The table below lists the elastic constant C12, transverse speed of sound and minimum optical phonon frequency of 18 crystals of four elements, as calculated with PET-MAD-S 1.6 in UPET 0.3.1.

```
crystal              C12 (GPa)  transverse speed of sound (km/s)  min. optical phonon at Γ (cm⁻¹)
TiMoCN (R3m)             188.8                             4.280                            155.9
Ta2Nb2CN3 (P3m1)         123.4                             4.125                             95.7
TiNb2MoN4 (P3m1)         129.3                             4.854                            129.8
YSc2InN4 (I4/mmm)         92.8                             4.607                            161.7
Si3Ge4Pb2C (R3m)          53.0                             1.805                             23.7
NbWSiC (P3m1)            143.9                             3.739                            166.0
MgSnTeSe (P4/mmm)         45.1                             2.318                           -108.1
CsRbSnF6 (P3m1)           20.7                             1.759                             55.3
NaAsNF (R3m)              81.0                             2.663                            110.0
CsTiTlCl6 (P3m1)          11.4                             1.288                             28.2
TiAlIrW (F-43m)          194.2                             2.041                            130.8
AlInB2As4 (R3m)           38.9                             3.060                             42.5
MgHg4Te3Se2 (I-4m2)       25.1                             1.364                             17.9
AlBSbP (P3m1)             50.1                             3.708                             99.3
Zn2BeSeS2 (P3m1)          48.3                             3.042                             61.4
Cs2CdPbH6 (Fm-3m)         22.1                             1.848                             67.8
MgBeCd2Te4 (P3m1)         30.6                             1.710                             24.6
In5Sb2As2P (R3m)          34.7                             2.068                             28.5
```

A general tendency may be observed here: the higher the transverse speed of sound, the higher, as a rule, the elastic constant C12. The tendency does not hold in every case. Compare AlBSbP and TiAlIrW: the former has the higher transverse speed of sound (3.708 km/s against 2.041 km/s), but its elastic constant C12 is lower (50.1 GPa against 194.2 GPa). The negative entries in the table are to be read as imaginary frequencies. A structure that shows such a frequency is not stable in the form considered.